This table collects PET-MAD-S 1.6 results for the shear modulus, Debye temperature and density of 9 crystals that contain sodium. I performed the calculations with UPET 0.3.1. The column of mean atomic masses reflects only the composition given by each formula, not the calculations.

```
crystal          structure  shear modulus (GPa)  elastic Debye temperature (K)  density (g/cm³)  mean atomic mass (u)
NaMoSe3   cubic perovskite                    5                            116             4.76                 71.17
CsNa3Se6                Cm                   10                            175             3.89                 67.57
KNa3Ga6               I4mm                   15                            233             3.61                 52.64
Na9SbP2               Immm                   16                            300             2.41                 32.55
Na2SbPN4               I-4                   53                            507             4.05                 31.84
Na3YF6              P2_1/c                   20                            345             3.22                 27.19
KNaPdH4              I-4m2                    9                            253             2.54                 24.65
Na2Mg2CS              P4mm                   27                            451             2.10                 23.11
NaMgF3                Cmcm                   38                            520             3.19                 20.86
```

In terms of shear modulus, Na2SbPN4 (53 GPa) and NaMoSe3 (5 GPa) mark the two ends of the set. Crystals with a higher shear modulus tend to have a higher Debye temperature as well. An exception is found for CsNa3Se6 and KNaPdH4: the shear modulus of CsNa3Se6 is higher (10 GPa against 9 GPa), yet its Debye temperature is lower (175 K against 253 K).